The table below collects the calculated formation energy, longitudinal speed of sound, maximum zone-centre phonon frequency without LO shift and Debye temperature of 10 crystals of three elements, obtained with PET-OMat-S in UPET.

| crystal | structure | formation energy (eV/atom) | longitudinal speed of sound (km/s) | max. phonon at Γ, no LO shift (cm⁻¹) | elastic Debye temperature (K) |
|---|---|---|---|---|---|
| YScN2 | P-3m1 | -1.83 | 8.17 | 590.3 | 698.0 |
| Ta3NbC4 | C2/m | -0.61 | 6.56 | 654.9 | 550.1 |
| Ti2IrSi2 | P4/mbm | -0.91 | 6.42 | 465.8 | 499.4 |
| Al2NiRh | P3m1 | -0.27 | 5.92 | 413.9 | 436.1 |
| Co6CuPd | Pmm2 | 0.05 | 5.45 | 294.1 | 419.0 |
| TiAgIr2 | P4/mmm | -0.29 | 4.90 | 211.8 | 355.9 |
| TaSi3Ge4 | P-43m | 0.40 | 4.58 | 353.8 | 272.5 |
| HfCuSn | P-62m | -0.21 | 4.07 | 211.4 | 269.9 |
| NbV2Al | Ama2 | -0.12 | 5.41 | 330.9 | 262.4 |
| BiAsSe4 | Cm | 0.01 | 2.66 | 218.8 | 145.9 |

Across the table, the Debye temperature is highest for YScN2 (698.0 K) and lowest for BiAsSe4 (145.9 K). Where the longitudinal speed of sound is higher, the Debye temperature is usually higher too. For NbV2Al, the longitudinal speed of sound of 5.41 km/s exceeds the 4.58 km/s of TaSi3Ge4, yet its Debye temperature is lower, 262.4 K against 272.5 K, contrary to the trend.